Below are calculated maximum gap near the Fermi level, maximum shift of a host atom and defect formation energy for 13 point defects in crystals that contain germanium. The calculations used r2SCAN and ran in VASP.

| crystal | crystal structure | defect | max. gap near the Fermi level (eV) | max. shift of a host atom (Å) | defect formation energy (eV) |
|---|---|---|---|---|---|
| ZrTi2GeO8 | Pm | O vacancy (site 4 of 8), cell of 23 atoms | 2.400 | 1.217 | 4.050 |
| TiHg4GeSe8 | C2 | Se vacancy (site 3 of 4), cell of 27 atoms | 1.212 | 1.200 | 1.857 |
| SiGeO4 | I-4 | Ge vacancy, cell of 29 atoms | 4.016 | 0.994 | 9.784 |
| Zn2Si2GeO8 | C2/m | O vacancy (site 2 of 4), cell of 25 atoms | 3.454 | 0.848 | 5.127 |
| SiGe3O8 | Immm | O vacancy (site 2 of 3), cell of 35 atoms | 3.037 | 0.647 | 5.073 |
| ZnGeP2 | I-42d | P vacancy, cell of 31 atoms | 0.750 | 0.398 | 2.292 |
| Si3Ge3N8 | P-6 | Si-on-N antisite (next to 3 Si), cell of 28 atoms | 1.091 | 0.396 | 8.023 |
| Ge3N4 | Fd-3m | Ge vacancy (4-fold site), cell of 27 atoms | 1.598 | 0.285 | 8.510 |
| HfGe2SnO8 | I-4 | H interstitial, cell of 25 atoms | 2.912 | 0.265 | 2.120 |
| Si2GeSnO8 | Cmm2 | Si vacancy (site 1 of 2), cell of 23 atoms | 3.147 | 0.165 | 14.550 |
| Si9Ge | Cm | Li interstitial, cell of 31 atoms | 0.886 | 0.085 | 0.335 |
| Si5Ge | Cmc2_1 | Si-on-Ge antisite, cell of 36 atoms | 0.658 | 0.041 | -0.182 |
| SiGe | P-6m2 | Ge-on-Si antisite, cell of 36 atoms | 0.551 | 0.040 | -0.045 |

The Si vacancy in Si2GeSnO8 has the highest defect formation energy in the table, at 14.550 eV. The Si-on-Ge antisite in Si5Ge has the lowest, at -0.182 eV. In most cases, the crystal with the higher defect formation energy also has the larger maximum gap near the Fermi level. The Si-on-N antisite in Si3Ge3N8 and the H interstitial in HfGe2SnO8 go against the trend. The defect formation energy is 8.023 eV for the Si-on-N antisite in Si3Ge3N8 and 2.120 eV for the H interstitial in HfGe2SnO8. But the maximum gap near the Fermi level is 1.091 eV for the Si-on-N antisite in Si3Ge3N8 and 2.912 eV for the H interstitial in HfGe2SnO8, so it is smaller for the Si-on-N antisite in Si3Ge3N8.

Two points about the defects. They are neutral, and their energies are for atoms exchanged with the pure elements.